Gap between filled and empty levels and substitution energy of point defects in crystals that contain sulfur

The table lists the gap between filled and empty levels and substitution energy of 9 point defects in crystals that contain sulfur, all calculated with HSE06 in the unnamed code.

| crystal | crystal structure | defect | gap between filled and empty levels (eV) | substitution energy (eV) |
|---|---|---|---|---|
| CuSbS2 | Pnma | C-doped, cell of 32 atoms | 0.00 | 5.1 |
| Zn5Be2Se3S4 | R3m | Sb-doped, cell of 42 atoms | 0.00 | 3.2 |
| Mg3Pb4Se4S3 | R3m | Sb-doped, cell of 42 atoms | 0.00 | 2.5 |
| Cu2GeTeS2 | Imm2 | As-doped, cell of 30 atoms | 0.00 | 1.7 |
| MgHgS2 | Cm | Zn-doped, cell of 32 atoms | 1.99 | 1.3 |
| In2SeS2 | I4_1md | Po-doped, cell of 40 atoms | 2.37 | 0.7 |
| MgCd5S6 | P3m1 | Te-doped, cell of 36 atoms | 2.04 | 0.7 |
| CdHg2Se2S | Cmc2_1 | Te-doped, cell of 36 atoms | 0.50 | 0.3 |
| Ag2GeS3 | Cmc2_1 | Sn-doped, cell of 36 atoms | 1.62 | 0.0 |

The gap between filled and empty levels and the substitution energy mostly move in opposite directions in this table. Po-doped In2SeS2 and Sn-doped Ag2GeS3 run against this trend: Po-doped In2SeS2 has the larger gap between filled and empty levels (2.37 eV against 1.62 eV), yet its substitution energy is higher, 0.7 eV against 0.0 eV. Another pair runs against the tendency. Although Zn-doped MgHgS2 shows the larger gap between filled and empty levels (1.99 eV, compared with 0.50 eV for Te-doped CdHg2Se2S), its substitution energy of 1.3 eV is higher than that of Te-doped CdHg2Se2S (0.3 eV). These energies describe neutral defects, for atoms exchanged with the pure elements.